## Calculated mean nearest-neighbour distance, formation energy and density of crystals that contain chlorine

In this section we turn to 9 crystals that contain chlorine, whose mean nearest-neighbour distance, formation energy and density were calculated with PET-MAD-S 1.6 using UPET and are set out in the table below. The column of mean atomic masses is derived from the formulae and does not depend on the calculations.

```
crystal,structure,mean atomic mass (u),mean nearest-neighbour distance (Å),formation energy (eV/atom),density (g/cm³)
CaMgNCl,I-4m2,28,2.2668,-1.37,2.766
Li6CdCl8,Fm-3m,29,2.5917,-1.94,2.612
NaLi5Br2Cl4,C2/m,30,2.5315,-1.99,2.616
Na6CdCl8,Fm-3m,36,2.7300,-1.97,2.527
K6CdCl8,Fm-3m,42,2.9068,-2.10,2.171
NaAgCl2,R-3m,50,2.7967,-1.37,3.826
Cs3K2Cl5,P4/mmm,65,3.4275,-2.23,3.397
Cs2InAgCl4F2,I4/mmm,67,2.6033,-1.99,4.287
Cs2TeI3Cl3,Fmm2,98,2.9999,-1.31,4.044
```

Of the crystals listed, Cs3K2Cl5 has the largest mean nearest-neighbour distance, 3.4275 Å, and CaMgNCl the smallest, at 2.2668 Å. The mean atomic mass and the mean nearest-neighbour distance tend to go together: where the mean atomic mass is higher, the mean nearest-neighbour distance is mostly larger as well. A departure from this tendency is seen for Cs2InAgCl4F2 and K6CdCl8. Of the two, Cs2InAgCl4F2 has the higher mean atomic mass, 67 u compared with 42 u, whereas its mean nearest-neighbour distance, 2.6033 Å, is smaller than the 2.9068 Å of K6CdCl8. The series Li6CdCl8 2.5917 Å, Na6CdCl8 2.7300 Å, K6CdCl8 2.9068 Å differs only in one element, taken from successively lower rows of the same group, and the mean nearest-neighbour distance grows at every step.